## Calculated net spin moments per atom, crystals of two elements

The following table holds net spin moments per atom of 11 crystals of two elements, as computed with LDA in GPAW. Before these calculations, another method, r2SCAN, relaxes the crystal structures. The column of mean atomic mass comes from the chemical formula alone.

| crystal | structure | net moment per atom (μB) | mean atomic mass (u) |
|---|---|---|---|
| MnPd | P4/mmm | 0.000 | 80.7 |
| MnPt | P4/mmm | 0.000 | 125.0 |
| TiN | WC type | 0.091 | 30.9 |
| Mn2C | I4/mcm | 0.163 | 40.6 |
| CoRu | NiAs type | 0.566 | 80.0 |
| MnNi3 | Cu3Au type | 1.062 | 57.8 |
| Cr5Te8 | C2/m | 1.103 | 98.5 |
| LaCo5 | P6/mmm | 1.144 | 72.3 |
| Co7Ni | Pmm2 | 1.455 | 58.9 |
| CrTe | NiAs type | 1.923 | 89.8 |
| Mn2Sb | P4/nmm | 2.146 | 77.2 |

Comparing the mean atomic mass with the net spin moment per atom across the table reveals no clear pattern.